## Computed values of maximum zone-centre phonon frequency without LO shift and lattice parameter a for crystals with the rock-salt structure

Listed in the table are the maximum zone-centre phonon frequency without LO shift and lattice parameter a of 12 crystals with the rock-salt structure, computed with MACE-MPA-0 using the MACE 0.3.16 code.

| crystal | max. phonon at Γ, no LO shift (cm⁻¹) | a (Å) |
|---|---|---|
| ErAs | 154.45 | 5.77 |
| MgO | 329.80 | 4.26 |
| CoH | 668.94 | 3.69 |
| ScS | 283.24 | 5.20 |
| CrC | 187.36 | 4.02 |
| ScP | 300.97 | 5.31 |
| CdSe | 76.42 | 5.74 |
| HfN | 396.71 | 4.53 |
| YP | 239.90 | 5.67 |
| LaTe | 132.96 | 6.49 |
| CsCl | 101.38 | 7.05 |
| TiSi | 356.70 | 5.05 |

- Crystals with a higher maximum zone-centre phonon frequency without LO shift tend to have a smaller lattice parameter a, although the trend is not strict.
- ScP and CrC are an example that does not fit. Although the maximum zone-centre phonon frequency without LO shift of ScP is higher (300.97 cm⁻¹, versus 187.36 cm⁻¹ for CrC), its lattice parameter a is larger (5.31 Å, versus 4.02 Å).
- LaTe and CdSe likewise do not follow this pattern. With 132.96 cm⁻¹, LaTe has a higher maximum zone-centre phonon frequency without LO shift than CdSe, which has 76.42 cm⁻¹, but the lattice parameter a of LaTe (6.49 Å) is larger than that of CdSe (5.74 Å).
- CsCl stands out with the largest lattice parameter a in the table (7.05 Å), while the smallest lattice parameter a belongs to CoH (3.69 Å).